Calculated Fermi velocity and density of states near the Fermi level of crystals that contain gold

For 11 crystals that contain gold, the Fermi velocity and density of states near the Fermi level were calculated with r2SCAN using VASP, and the results are gathered in the following table. Before these calculations were carried out, the crystal structures had been relaxed with a different method, PBE. Unlike the other columns, the mean atomic mass is not calculated but simply follows from the formula of each crystal.

| crystal | mean Fermi velocity (×10⁵ m/s) | mean atomic mass (u) | DOS within 0.2 eV of the Fermi level (states/eV per atom) |
|---|---|---|---|
| AgAu2Sn (P-6m2) | 11.821 | 155.1 | 0.295 |
| InAu (P4/mmm) | 12.274 | 155.9 | 0.281 |
| LuInAu2 (Heusler) | 9.455 | 170.9 | 0.397 |
| AgAuSn2 (P-3m1) | 10.588 | 135.6 | 0.362 |
| AuPtSn2 (P-3m1) | 7.680 | 157.4 | 0.453 |
| FeNiAu2 (P4/mmm) | 4.443 | 127.1 | 0.605 |
| InAgAu2 (P-6m2) | 10.841 | 154.2 | 0.240 |
| AuSbTe2 (R3m) | 8.461 | 143.5 | 0.556 |
| CuAuSn2 (P-3m1) | 11.635 | 124.5 | 0.320 |
| AgAu2Sb (P-6m2) | 11.382 | 155.9 | 0.310 |
| Au2PdSn (F-43m) | 9.133 | 154.8 | 0.349 |

Looking across the table, the Fermi velocity is mostly lower where the density of states near the Fermi level is higher, even if this does not hold for every pair of crystals. An exception can be seen in AgAu2Sn compared with InAgAu2, since AgAu2Sn has a higher density of states near the Fermi level (0.295 states/eV per atom as opposed to 0.240 states/eV per atom) but a higher Fermi velocity (11.821 ×10⁵ m/s as opposed to 10.841 ×10⁵ m/s). Taken as a group, the 4 crystals that contain silver show a mean Fermi velocity of 11.158 ×10⁵ m/s, compared with 9.012 ×10⁵ m/s for the others. Within this set, InAu has the highest Fermi velocity, at 12.274 ×10⁵ m/s, whereas FeNiAu2 has the lowest Fermi velocity, at 4.443 ×10⁵ m/s.